**Crystals that contain chromium and their calculated net spin moment per atom and band gap on the k-point mesh**

This table holds calculated values of the net spin moment per atom and band gap on the k-point mesh for 10 crystals that contain chromium, obtained with r2SCAN in VASP 6.6.1. A relaxation with PBE+U provides the crystal structures used here. Zero stands for any gap under 0.1 eV. The mean atomic mass is given by the formula and is not a calculated result.

```
crystal      structure  net moment per atom (μB)  mean atomic mass (u)  gap on the k-point mesh (eV)
BaCr6Cd2O12        P-6                     0.856                  41.2                           1.2
CrCd3RhO6         R-3c                     0.000                  53.5                           0.2
SrCr2Co2O8         R-3                     0.000                  33.7                           0.1
Ca3ScCrO6         R-3c                     0.000                  28.5                           2.8
Ba4Cr3SnO12       C2/m                     0.092                  50.8                           0.0
Sr5Cr5O14        P-3m1                     0.000                  38.4                           0.0
CrAsO4F           Pnma                     0.286                  30.0                           0.2
ZnCr3CdO8       P6_3mc                     0.461                  35.5                           0.2
CrCo3Ge2O8        Imma                     0.828                  35.9                           0.0
Cr3FeO7            R-3                     0.181                  29.4                           0.0
```

We find no clear connection between the net spin moment per atom and the mean atomic mass of these crystals.